Here we look at 10 crystals of space group P6_3/mmc. Their volume per atom and density of states near the Fermi level were calculated with r2SCAN, using VASP 6.6.1, and are given in the table.

| crystal | volume per atom (Å³) | DOS within 0.2 eV of the Fermi level (states/eV per atom) |
|---|---|---|
| ZnReN2 | 10.55 | 0.259 |
| AlRh3 | 13.70 | 0.735 |
| Nb2BAs | 14.89 | 0.287 |
| AgAu2 | 17.79 | 0.242 |
| Ag3Sn | 18.88 | 0.258 |
| ScAuSn | 20.76 | 0.774 |
| TaInS2 | 21.04 | 0.361 |
| Mg2Sc | 23.68 | 0.975 |
| PdSb | 24.61 | 0.639 |
| ThSi | 33.84 | 0.201 |

Looking at the density of states near the Fermi level, the two ends are Mg2Sc (0.975 states/eV per atom) and ThSi (0.201 states/eV per atom). The density of states near the Fermi level and the volume per atom do not seem to be connected in any clear way here.